Calculations with MACE-MPA-0 in MACE were carried out for 10 crystals of space group P4/mmm that contain selenium, and the resulting Debye temperature, minimum optical phonon frequency, elastic constant C13 and density are collected below.

```json
[
  {"crystal": "CaLi4Se2I2", "elastic Debye temperature (K)": 192.90, "min. optical phonon at Γ (cm⁻¹)": 36.8, "C13 (GPa)": 14.96, "density (g/cm³)": 3.22},
  {"crystal": "GeSnSeS", "elastic Debye temperature (K)": 255.95, "min. optical phonon at Γ (cm⁻¹)": -141.4, "C13 (GPa)": 18.46, "density (g/cm³)": 5.23},
  {"crystal": "MnGe3TeSe3", "elastic Debye temperature (K)": 279.79, "min. optical phonon at Γ (cm⁻¹)": -82.7, "C13 (GPa)": 22.21, "density (g/cm³)": 5.74},
  {"crystal": "CuGe3TeSe3", "elastic Debye temperature (K)": 270.65, "min. optical phonon at Γ (cm⁻¹)": -79.3, "C13 (GPa)": 22.92, "density (g/cm³)": 6.03},
  {"crystal": "YPbPSe", "elastic Debye temperature (K)": 250.21, "min. optical phonon at Γ (cm⁻¹)": 45.1, "C13 (GPa)": 24.74, "density (g/cm³)": 6.43},
  {"crystal": "InPbSe2", "elastic Debye temperature (K)": 175.73, "min. optical phonon at Γ (cm⁻¹)": 31.8, "C13 (GPa)": 25.42, "density (g/cm³)": 7.08},
  {"crystal": "GaCuTeSe", "elastic Debye temperature (K)": 241.00, "min. optical phonon at Γ (cm⁻¹)": -89.3, "C13 (GPa)": 30.27, "density (g/cm³)": 6.67},
  {"crystal": "CdSnSeS", "elastic Debye temperature (K)": 213.74, "min. optical phonon at Γ (cm⁻¹)": -50.9, "C13 (GPa)": 32.15, "density (g/cm³)": 5.83},
  {"crystal": "ZrPbSeO2", "elastic Debye temperature (K)": 315.74, "min. optical phonon at Γ (cm⁻¹)": -142.4, "C13 (GPa)": 35.21, "density (g/cm³)": 6.88},
  {"crystal": "GaAuTeSe", "elastic Debye temperature (K)": 205.26, "min. optical phonon at Γ (cm⁻¹)": -51.8, "C13 (GPa)": 39.74, "density (g/cm³)": 8.46}
]
```

On the whole, the minimum optical phonon frequency is lower where the Debye temperature is higher, although the tendency is not strict. One departure from this is found for YPbPSe compared with GaAuTeSe. The Debye temperature is higher for YPbPSe (250.21 K against 205.26 K), but the minimum optical phonon frequency is higher (45.1 cm⁻¹ against −51.8 cm⁻¹). At the ends of the range of the Debye temperature stand ZrPbSeO2 (315.74 K) and InPbSe2 (175.73 K). Averaged over the 3 crystals that contain germanium, the Debye temperature is 268.80 K. For the remaining crystals the average is 227.80 K. Imaginary phonon frequencies are listed as negative numbers in the table. Their presence means that the structure is not stable in this form.